Density of states near the Fermi level and mean nearest-neighbour distance of crystals that contain oxygen

The table below lists the density of states near the Fermi level and mean nearest-neighbour distance of 9 crystals that contain oxygen. All values were calculated with r2SCAN in the unnamed plane-wave code. These results did not settle which of the crystals could actually be made. Some of them were purely hypothetical.

| crystal | structure | DOS within 0.2 eV of the Fermi level (states/eV per atom) | mean nearest-neighbour distance (Å) |
|---|---|---|---|
| FeO | rock salt | 0.60 | 2.132 |
| TiFe2BiO6 | R3 | 0.47 | 1.990 |
| ZrNbPb2O6 | Fm-3m | 0.39 | 2.199 |
| LiNb2BiO6 | P4/mmm | 0.39 | 2.155 |
| Zr3O | R-3c | 0.37 | 2.270 |
| SrLaZr2O6 | I-42m | 0.37 | 2.202 |
| KNb2BiO6 | Fm-3m | 0.37 | 2.181 |
| BaSrNb2O6 | P4/mmm | 0.26 | 2.200 |
| Sr2NbBiO6 | P4/mmm | 0.12 | 2.226 |

On the whole, the density of states near the Fermi level decreased as the mean nearest-neighbour distance increased, so that crystals with a larger mean nearest-neighbour distance mostly had a lower density of states near the Fermi level. An exception to this tendency was Zr3O: its mean nearest-neighbour distance was larger than that of BaSrNb2O6 (2.270 Å against 2.200 Å), yet its density of states near the Fermi level was higher (0.37 states/eV per atom against 0.26 states/eV per atom). Of the crystals in the table, Zr3O had the largest mean nearest-neighbour distance, at 2.270 Å, and TiFe2BiO6 the smallest, at 1.990 Å.